The 11 crystals of space group R-3m that contain tellurium in the table below are compared by their lattice parameter c, formation energy and degree of spin polarisation near the Fermi level. Every entry is a calculated value, obtained with PBEsol as implemented in VASP.

```
crystal    c (Å)  formation energy (eV/atom)  degree of spin polarisation (%)
Fe2TeO   16.9622                       -0.20                            51.30
ZnCrTe2  19.9404                       -0.03                             7.60
MnZnTe2  20.2407                       -0.07                             4.37
LiVTe2   20.4406                       -0.50                            95.54
DyScTe2  20.9294                       -1.37                            66.61
TbLuTe2  21.1440                       -1.33                            78.82
VAgTe2   21.4575                       -0.06                            90.41
SmLuTe2  21.5340                       -1.44                            82.55
KNdTe2   24.1331                       -1.33                            99.74
RbNdTe2  25.1701                       -1.33                            99.73
CsNdTe2  26.3065                       -1.34                            99.77
```

Crystals with a higher degree of spin polarisation near the Fermi level tend, on the whole, to have a larger lattice parameter c as well. The tendency does not hold everywhere. For Fe2TeO, the degree of spin polarisation near the Fermi level is 51.30 %, above the 4.37 % of MnZnTe2, but the lattice parameter c of Fe2TeO, 16.9622 Å, is smaller than that of MnZnTe2, 20.2407 Å. One more counterexample is found in LiVTe2 and TbLuTe2. Even though LiVTe2 has the higher degree of spin polarisation near the Fermi level of the two (95.54 % versus 78.82 %), the lattice parameter c of LiVTe2 is smaller, at 20.4406 Å compared with 21.1440 Å.